Table of distance to the site's neighbours and change in volume per atom for point defects in crystals that contain oxygen

Each row is one of 13 point defects in crystals that contain oxygen. The columns give the distance to the site's neighbours and change in volume per atom. These were calculated in SevenNet with SevenNet-0.

<table>
<tr><th>crystal</th><th>crystal structure</th><th>defect</th><th>mean distance to neighbours (Å)</th><th>change in volume (%)</th></tr>
<tr><td>Sr2TiSnO6</td><td>I4/m</td><td>Ag-doped, cell of 40 atoms</td><td>2.891</td><td>−0.62</td></tr>
<tr><td>CdO</td><td>rock salt</td><td>S-doped, cell of 32 atoms</td><td>2.547</td><td>2.78</td></tr>
<tr><td>Ba2HfTaO6</td><td>P4/mmm</td><td>P-doped, cell of 30 atoms</td><td>2.402</td><td>5.84</td></tr>
<tr><td>TiZnO3</td><td>R-3</td><td>12.5% Cd</td><td>2.286</td><td>1.85</td></tr>
<tr><td>SrHfTiPbO6</td><td>Pmm2</td><td>4.17% F</td><td>2.205</td><td>0.67</td></tr>
<tr><td>Na5ReO6</td><td>C2/m</td><td>6.67% Mg</td><td>2.172</td><td>−1.61</td></tr>
<tr><td>MgZnO2</td><td>R-3m</td><td>N-doped, cell of 28 atoms</td><td>2.124</td><td>0.00</td></tr>
<tr><td>ScBiO3</td><td>R3c</td><td>Sn-doped, cell of 30 atoms</td><td>2.111</td><td>0.96</td></tr>
<tr><td>Zn2SnO4</td><td>spinel</td><td>6.25% N</td><td>2.061</td><td>0.02</td></tr>
<tr><td>V2ZnO6</td><td>C2</td><td>Hf-doped, cell of 36 atoms</td><td>1.941</td><td>0.78</td></tr>
<tr><td>CaRhO3</td><td>Cmcm</td><td>8.33% N</td><td>1.863</td><td>0.49</td></tr>
<tr><td>SiCO4</td><td>I4_1md</td><td>As-doped, cell of 24 atoms</td><td>1.776</td><td>3.31</td></tr>
<tr><td>ZrHf3O8</td><td>P-4m2</td><td>8.33% Si</td><td>1.700</td><td>−1.36</td></tr>
</table>

No clear tendency connects the change in volume per atom with the distance to the site's neighbours in these crystals. The change in volume per atom ranges from −1.61 % for Na5ReO6 with 6.67% Mg to 5.84 % for P-doped Ba2HfTaO6.